The following table contains calculated values of the densities of states near the Fermi level for 7 crystals of space group P-6m2. The calculations were performed in SIESTA with PBE. The geometries were taken from an earlier relaxation with PBE+D3(BJ). Unlike the other columns, the mean atomic mass derives from the chemical formula alone.

```
crystal    mean atomic mass (u)  DOS within 0.2 eV of the Fermi level (states/eV per atom)
VWS4                       60.5                                                      0.278
TaMoS4                     67.5                                                      0.387
SnTeS                      92.8                                                      0.416
TaMoSe2S2                  83.2                                                      0.431
NbMoSe2S2                  68.5                                                      0.484
PtTeS                     118.2                                                      0.560
TaTeS                     113.5                                                      1.112
```

At 1.112 states/eV per atom, the density of states near the Fermi level of TaTeS is the highest in this set. That of VWS4, at 0.278 states/eV per atom, is the lowest. A tendency is apparent: where the mean atomic mass is higher, the density of states near the Fermi level is usually higher as well.

This does not hold for SnTeS and NbMoSe2S2. The mean atomic mass is 92.8 u for SnTeS and 68.5 u for NbMoSe2S2, whereas the density of states near the Fermi level is 0.416 states/eV per atom for SnTeS and 0.484 states/eV per atom for NbMoSe2S2, so that the density of states near the Fermi level of SnTeS is lower. Separating the 3 crystals that contain tellurium from the rest gives mean densities of states near the Fermi level of 0.696 states/eV per atom and 0.395 states/eV per atom, respectively.